### Table of crystals of space group Cc that contain sulfur with maximum zone-centre phonon frequency without LO shift, minimum optical phonon frequency and density

The table lists 10 crystals of space group Cc that contain sulfur. For each crystal it gives the maximum zone-centre phonon frequency without LO shift, minimum optical phonon frequency and density. All values were calculated with PET-OMat-S in UPET.

```
crystal	max. phonon at Γ, no LO shift (cm⁻¹)	min. optical phonon at Γ (cm⁻¹)	density (g/cm³)
HfAu2S3	399.70	17	6.317
Au2SiS3	518.25	20	5.220
InAgSeS	286.93	33	5.133
InCuSeS	285.26	60	5.122
GaCuSeS	318.31	67	4.882
AlAgSeS	411.39	33	4.372
ScAgSeS	335.22	28	4.171
In2S3	338.96	42	3.875
Ga2S3	387.99	77	3.415
Al2S3	491.01	88	2.216
```

The minimum optical phonon frequency ranges from 17 cm⁻¹ to 88 cm⁻¹. The low end is HfAu2S3. The high end is Al2S3. The minimum optical phonon frequency mostly falls as the density grows. A few crystals may break this pattern.

InCuSeS and ScAgSeS go against this tendency. InCuSeS has the higher density, 5.122 g/cm³ against 4.171 g/cm³. Yet its minimum optical phonon frequency is higher, 60 cm⁻¹ against 28 cm⁻¹. Among the crystals here, 3 contain silver. For these, the minimum optical phonon frequency averages 31 cm⁻¹. For all others it averages 53 cm⁻¹.